## Elastic constant C13, elastic constant C11 and bulk modulus, computed for crystals of space group P3m1 that contain arsenic

Values of elastic constant C13, elastic constant C11 and bulk modulus for 11 crystals of space group P3m1 that contain arsenic are given below. They were computed with UPET using PET-MAD-S 1.6. The mean atomic mass listed for each crystal follows directly from its formula.

```
crystal,C13 (GPa),C11 (GPa),mean atomic mass (u),bulk modulus (GPa)
Al3Sb2As,29,99.35,67,55
In2AsP,34,99.73,84,61
GaIn2As2P,33,104.24,80,61
ZnSnAs2,23,105.62,83,55
Al2Ga2SbAs3,28,115.38,67,63
Ga2AsP,29,135.84,61,71
Al2AsP,32,139.54,40,74
Al2GaBAs4,33,141.72,54,78
GaBAsP,48,175.73,47,98
Ga2InAsN2,71,175.77,60,112
Al3Ga3AsN5,91,255.62,36,158
```

Elastic constant C13 ranges from 23 GPa for ZnSnAs2 to 91 GPa for Al3Ga3AsN5. A higher elastic constant C13 mostly goes with a higher bulk modulus. One exception: elastic constant C13 is 34 GPa for In2AsP and 32 GPa for Al2AsP, while bulk modulus is 61 GPa for In2AsP and 74 GPa for Al2AsP, so the bulk modulus of In2AsP is lower despite its higher elastic constant C13. Series with one element changing down a group: Al2AsP 32 GPa, Ga2AsP 29 GPa, In2AsP 34 GPa. Elastic constant C13 is not monotonic.